**Computed density of states near the Fermi level, mean nearest-neighbour distance and work function, films that contain carbon**

For 12 films that contain carbon, the table shows density of states near the Fermi level, mean nearest-neighbour distance and work function. These are results of PBEsol calculations run in VASP 6.6.1.

```
crystal        crystal structure                    film  DOS within 0.2 eV of the Fermi level (states/eV per atom)  mean nearest-neighbour distance (Å)  work function (eV)
Si3C(11-20)                 P3m1                   8.5 Å                                                      0.190                                 1.98                 4.8
Si3GeC2(100)               I-4m2                   6.5 Å                                                      0.200                                 1.94                 4.5
TiNbC2(110)               P4/mmm                   6.6 Å                                                      0.239                                 2.13                 3.8
Hf3BCN(001)                    –  14 Å, B at the surface                                                      0.319                                 2.25                 4.7
TaC(110)             zinc blende                  17.0 Å                                                      0.372                                 2.05                 4.1
NbC(110)               rock salt                  11.0 Å                                                      0.385                                 2.17                 4.0
HfTaCN(11-20)                R3m                   7.9 Å                                                      0.416                                 2.12                 3.6
NbVCN(11-20)                P3m1                   8.7 Å                                                      0.709                                 2.02                 4.0
ZrHf3CN(010)                Amm2                  11.3 Å                                                      0.725                                 2.22                 3.5
Ta3CN2(010)                 Ama2                   4.5 Å                                                      0.838                                 2.00                 4.7
Nb2C(11-20)            CdI2 type                   6.2 Å                                                      0.870                                 2.10                 3.4
La2CCl(11-20)               R-3m                   5.7 Å                                                      0.901                                 2.57                 2.5
```

The work function ranges from 2.5 eV for La2CCl(11-20) to 4.8 eV for Si3C(11-20). Crystals with a higher density of states near the Fermi level mostly have a smaller work function. Ta3CN2(010) and TiNbC2(110) are an exception. The density of states near the Fermi level of Ta3CN2(010), 0.838 states/eV per atom, exceeds that of TiNbC2(110), 0.239 states/eV per atom, yet the work function of Ta3CN2(010) is larger: 4.7 eV against 3.8 eV.